# Crystals of space group P2/m that contain nitrogen: lattice parameter b, minimum direct gap and mean nearest-neighbour distance

Using VASP with r2SCAN, we calculated the lattice parameter b, minimum direct gap and mean nearest-neighbour distance for 8 crystals of space group P2/m that contain nitrogen. The table shows what came out.

| crystal | b (Å) | minimum direct gap (eV) | mean nearest-neighbour distance (Å) |
|---|---|---|---|
| Y6ScInN8 | 3.4156 | 0.906 | 2.391 |
| Y6ScGaN8 | 3.3714 | 0.759 | 2.354 |
| Y6ScAlN8 | 3.3639 | 0.629 | 2.355 |
| Y3Sc2InN6 | 3.3617 | 0.978 | 2.329 |
| Y6ScBN8 | 3.2825 | 0.735 | 2.282 |
| Y2ScGaN4 | 3.2727 | 0.948 | 2.262 |
| Sc5InN6 | 3.2127 | 0.917 | 2.246 |
| Y2ScBN4 | 3.0468 | 0.732 | 2.102 |

On the whole, the mean nearest-neighbour distance goes up with the lattice parameter b: where the lattice parameter b is larger, the mean nearest-neighbour distance tends to be larger too. The tendency does not hold everywhere. Compare Y6ScGaN8 and Y6ScAlN8: the lattice parameter b is 3.3714 Å for Y6ScGaN8 and 3.3639 Å for Y6ScAlN8, while the mean nearest-neighbour distance is 2.354 Å for Y6ScGaN8 and 2.355 Å for Y6ScAlN8, so the mean nearest-neighbour distance of Y6ScGaN8 is smaller. Along Y6ScBN8 2.282 Å, Y6ScAlN8 2.355 Å, Y6ScGaN8 2.354 Å, Y6ScInN8 2.391 Å, where a single element moves down its group, the mean nearest-neighbour distance follows no steady direction.